# Calculated net spin moment per atom and formation energy for crystals that contain nickel

I ran PBE calculations in GPAW on 11 crystals that contain nickel to get their net spin moment per atom and formation energy. The table gives the results.

| crystal | net moment per atom (μB) | formation energy (eV/atom) |
|---|---|---|
| Ni2Ru (antifluorite) | 1.1 | 0.74 |
| Co3NiCu2 (C2/m) | 0.9 | 0.13 |
| Fe2CoNi (P-6m2) | 1.8 | 0.06 |
| Co2NiIr (P2_1/m) | 1.0 | 0.03 |
| Fe7Co3NiPd3 (P4mm) | 1.9 | -0.03 |
| Fe3Ni5 (Pmm2) | 1.4 | -0.03 |
| AlCo2Ni (P-6m2) | 0.9 | -0.05 |
| AlCoNi6 (P4/mmm) | 0.6 | -0.20 |
| NiO (R-3m) | 0.0 | -0.61 |
| GeNi2O4 (I-42m) | 0.6 | -0.92 |
| Fe5NiO8 (F-43m) | 0.7 | -1.12 |

- The largest net spin moment per atom here belongs to Fe7Co3NiPd3, at 1.9 μB. At the other end is NiO, with 0.0 μB.
- On the whole, the net spin moment per atom is larger where the formation energy is higher.
- Co3NiCu2 does not fit this: its formation energy is higher than that of Fe7Co3NiPd3 (0.13 eV/atom against -0.03 eV/atom), yet its net spin moment per atom is smaller (0.9 μB against 1.9 μB).
- Averaged over the 3 crystals that contain oxygen, the net spin moment per atom is 0.4 μB. For the rest it is 1.2 μB.